**Computed minimum direct gap and ionisation energy of films that contain lead**

Below are calculated minimum direct gap and ionisation energy for 9 films that contain lead. The calculations used revTPSS and ran in VASP. The atom positions and cell shapes come from an earlier relaxation with r2SCAN.

<table>
<tr><th>crystal</th><th>crystal structure</th><th>film</th><th>minimum direct gap (eV)</th><th>ionisation energy (eV)</th></tr>
<tr><td>PbF2(010)</td><td>Pnma</td><td>7.7 Å</td><td>4.58</td><td>6.523</td></tr>
<tr><td>PbSO3(010)</td><td>P2_1/m</td><td>10.6 Å</td><td>3.26</td><td>6.100</td></tr>
<tr><td>Pb5SeS4(100)</td><td>C2/m</td><td>12.3 Å</td><td>1.10</td><td>4.827</td></tr>
<tr><td>PbTe(010)</td><td>NiAs type</td><td>11.6 Å</td><td>0.46</td><td>4.736</td></tr>
<tr><td>Pb3Se2S(001)</td><td>Immm</td><td>12.8 Å</td><td>1.04</td><td>4.704</td></tr>
<tr><td>SnPb2Se3(11-20)</td><td>P-3m1</td><td>4.3 Å</td><td>1.55</td><td>4.611</td></tr>
<tr><td>PbS(001)</td><td>rock salt</td><td>9.0 Å</td><td>1.08</td><td>4.484</td></tr>
<tr><td>SnPb2Te2Se(100)</td><td>Imm2</td><td>8.9 Å</td><td>0.59</td><td>4.394</td></tr>
<tr><td>Mg3SnPb2Se6(010)</td><td>C2/m</td><td>18.5 Å</td><td>0.49</td><td>3.995</td></tr>
</table>

There is a clear trend. A higher ionisation energy tends to come with a larger minimum direct gap. A few crystals may break it. PbTe(010) and PbS(001) go against the trend. The ionisation energy is 4.736 eV for PbTe(010) and 4.484 eV for PbS(001). But the minimum direct gap is 0.46 eV for PbTe(010) and 1.08 eV for PbS(001), so it is smaller for PbTe(010). At the top for ionisation energy stands PbF2(010), with 6.523 eV. At the bottom stands Mg3SnPb2Se6(010), with 3.995 eV. The 5 crystals that contain selenium have a mean ionisation energy of 4.506 eV. The others average 5.461 eV.